This section turns to 9 films with (11-20) faces that contain germanium, whose electron affinity, ionisation energy and band gap were computed with LDA as implemented in VASP and are listed in the table that follows. Before these calculations were carried out, the crystal structures had been relaxed with a different method, PBEsol.

```json
[
  {"crystal": "GeSn4Te5(11-20)", "crystal structure": "R-3m", "film": "4.4 Å", "electron affinity (eV)": 4.110, "ionisation energy (eV)": 4.609, "band gap (eV)": 0.5},
  {"crystal": "GeSnSeS(11-20)", "crystal structure": "R3m", "film": "6.0 Å", "electron affinity (eV)": 4.291, "ionisation energy (eV)": 4.655, "band gap (eV)": 0.4},
  {"crystal": "GeSn(11-20)", "crystal structure": "P3m1", "film": "6.5 Å, H-capped", "electron affinity (eV)": 4.015, "ionisation energy (eV)": 4.772, "band gap (eV)": 0.8},
  {"crystal": "SiGe2Sn(11-20)", "crystal structure": "R3m", "film": "6.2 Å, H-capped", "electron affinity (eV)": 3.630, "ionisation energy (eV)": 4.813, "band gap (eV)": 1.2},
  {"crystal": "SiGe(11-20)", "crystal structure": "R-3m", "film": "5.9 Å, H-capped", "electron affinity (eV)": 3.427, "ionisation energy (eV)": 4.829, "band gap (eV)": 1.4},
  {"crystal": "GeTe(11-20)", "crystal structure": "R3m", "film": "16.6 Å", "electron affinity (eV)": 4.330, "ionisation energy (eV)": 4.876, "band gap (eV)": 0.5},
  {"crystal": "Ge3TeSeS(11-20)", "crystal structure": "P3m1", "film": "9.9 Å", "electron affinity (eV)": 4.348, "ionisation energy (eV)": 4.892, "band gap (eV)": 0.5},
  {"crystal": "Si2GeSn(11-20)", "crystal structure": "P3m1", "film": "6.1 Å, H-capped", "electron affinity (eV)": 3.388, "ionisation energy (eV)": 5.176, "band gap (eV)": 1.8},
  {"crystal": "Ge(11-20)", "crystal structure": "P6_3/mmc", "film": "4.0 Å, H-capped", "electron affinity (eV)": 2.934, "ionisation energy (eV)": 5.543, "band gap (eV)": 2.6}
]
```

The largest band gap in the table is found for Ge(11-20), namely 2.6 eV, and the smallest for GeSnSeS(11-20), namely 0.4 eV. Broadly speaking, the band gap falls as the electron affinity rises in this set, so that crystals with a larger electron affinity mostly show a smaller band gap. The comparison between Ge3TeSeS(11-20) and GeSnSeS(11-20) does not fit this picture. The electron affinity of Ge3TeSeS(11-20) is 4.348 eV, larger than the 4.291 eV of GeSnSeS(11-20), but the band gap of Ge3TeSeS(11-20) is larger, at 0.5 eV compared with 0.4 eV. For the 3 crystals that contain tellurium, the band gap averages 0.5 eV, whereas for the remaining crystals it averages 1.4 eV.